Calculated values, PBEsol in GPAW 26.7.0: outward shift of the neighbours and maximum shift of a host atom for 19 point defects in crystals that contain gallium, one row per crystal.

```
crystal	crystal structure	defect	mean outward shift of neighbours (Å)	max. shift of a host atom (Å)
GaInPt	half-Heusler	Pt-on-Ga antisite, cell of 24 atoms	0.1	0.06
GaF3	R-3c	F vacancy, cell of 31 atoms	0.0	0.08
AlGa3In2As6	Cm	As-on-In antisite (site 2 of 2), cell of 24 atoms	0.0	0.08
TiGa3	Cu3Au type	Ti-on-Ga antisite, cell of 32 atoms	0.0	0.11
GaCuTeS	R3m	Cu-on-Ga antisite, cell of 28 atoms	0.0	0.11
GaAlAs2	P3m1	As-on-Ga antisite (site 1 of 3), cell of 48 atoms	0.1	0.12
AlGa5As6	R3	Al-on-As antisite (site 4 of 4), cell of 24 atoms	0.0	0.14
Ti2GaAs3	P-6m2	Ti-on-Ga antisite, cell of 24 atoms	-0.1	0.14
Ga4C3	R-3m	C vacancy (4-fold site), cell of 27 atoms	-0.1	0.22
Ti2Ga	P6_3/mmc	Ti vacancy (14-fold site), cell of 35 atoms	0.0	0.27
Ti3Be2Ga	P-3m1	Be-on-Ti antisite (next to 6 Be, 2 Ga and 6 Ti), cell of 36 atoms	-0.1	0.27
GaAs	zinc blende	Ga vacancy, cell of 31 atoms	-0.3	0.29
GaInS2	Pmn2_1	S vacancy (next to 3 In), cell of 31 atoms	-0.3	0.44
Al2GaAs3	Cm	As vacancy (site 1 of 6), cell of 35 atoms	-0.3	0.49
Ga2InAs3	Pmm2	Ga vacancy (site 2 of 3), cell of 23 atoms	-0.3	0.52
GaInAs2	Pm	Ga vacancy (site 4 of 4), cell of 31 atoms	-0.3	0.54
Ga4SbAs3	P-43m	As vacancy, cell of 31 atoms	-0.4	0.62
Ga2Se3	Cc	Ga vacancy (site 1 of 2), cell of 29 atoms	0.0	0.75
GaSb	wurtzite	Sb vacancy, cell of 35 atoms	-0.4	0.97
```

Crystals with a larger outward shift of the neighbours mostly have a smaller maximum shift of a host atom, though not in every case. One exception is the Ga vacancy in Ga2Se3: its outward shift of the neighbours is larger than that of the Ga vacancy in GaAs (0.0 Å against -0.3 Å), yet its maximum shift of a host atom is larger (0.75 Å against 0.29 Å). I get the smallest maximum shift of a host atom for the Pt-on-Ga antisite in GaInPt (0.06 Å) and the largest maximum shift of a host atom for the Sb vacancy in GaSb (0.97 Å).